The table below lists the density, density of states near the Fermi level, formation energy and mean nearest-neighbour distance of 10 crystals of space group Pmmn that contain palladium, calculated with PBEsol in VASP.

```
crystal  density (g/cm³)  DOS within 0.2 eV of the Fermi level (states/eV per atom)  formation energy (eV/atom)  mean nearest-neighbour distance (Å)
Au3Pd              17.71                                                      0.282                       -0.07                                2.803
Pd3Sn              11.60                                                      0.378                       -0.52                                2.773
AgPd               11.46                                                      0.581                       -0.03                                2.755
NiPd2Sn            11.04                                                      0.498                       -0.39                                2.700
NiPd               10.85                                                      1.582                        0.05                                2.509
CoPd               10.83                                                      1.110                        0.07                                2.499
Ag2PdSn            10.66                                                      0.357                       -0.22                                2.793
Ni3Pd              10.17                                                      1.933                        0.06                                2.471
PdSi                8.03                                                      0.247                       -0.59                                2.494
NiPdSi2             7.22                                                      0.273                       -0.53                                2.367
```

The mean nearest-neighbour distance ranges from 2.367 Å for NiPdSi2 up to 2.803 Å for Au3Pd. On the whole, crystals with a larger mean nearest-neighbour distance also tend to have a higher density, although the trend is not without exceptions. Looking closely, Ag2PdSn and NiPd2Sn do not fit the pattern. The mean nearest-neighbour distance is 2.793 Å for Ag2PdSn and 2.700 Å for NiPd2Sn, while the density is 10.66 g/cm³ for Ag2PdSn and 11.04 g/cm³ for NiPd2Sn, so the density of Ag2PdSn is lower. Compare Au3Pd with Ag2PdSn: their mean nearest-neighbour distance is almost the same, 2.803 Å against 2.793 Å, while their density stands well apart, 17.71 g/cm³ against 10.66 g/cm³.